# Maximum atomic spin moment and maximum gap near the Fermi level for a set of point defects in crystals that contain sulfur

The calculations used LDA in CP2K 2026.2 and cover 9 point defects in crystals that contain sulfur. For each, the table gives the maximum atomic spin moment and maximum gap near the Fermi level. The geometries come from an earlier relaxation with PBE.

```
crystal      crystal structure                                            defect  max. spin moment of an atom (μB)  max. gap near the Fermi level (eV)
GaS                          –         S-on-Ga antisite, sheet, cell of 36 atoms                               0.5                                1.26
Mg3Se2S                   P3m1                        Sb-doped, cell of 24 atoms                               0.7                                1.11
MnS                      I-4m2                  O interstitial, cell of 33 atoms                               4.4                                0.57
AlInHgSe2S2                 C2                      In vacancy, cell of 34 atoms                               0.4                                0.55
GeSnS2                       –                                     25% Al, sheet                               0.5                                0.47
Cd7Se2S5                   R3m        Cd vacancy (site 4 of 7), cell of 41 atoms                               0.0                                0.44
Mg6ZnS7                   R-3m  S-on-Mg antisite (site 3 of 3), cell of 42 atoms                               1.0                                0.37
FeBiSO2                   P4mm               Fe-on-Bi antisite, cell of 30 atoms                               4.0                                0.32
Rb2TeS                      P3                        Bi-doped, cell of 36 atoms                               0.7                                0.29
```

Across the table, the maximum atomic spin moment spans from 0.0 μB for the Cd vacancy in Cd7Se2S5 up to 4.4 μB for the O interstitial in MnS. The data give no clear sign that the maximum atomic spin moment depends on the maximum gap near the Fermi level. The 3 crystals that contain selenium have a mean maximum atomic spin moment of 0.4 μB, compared with 1.9 μB for the others.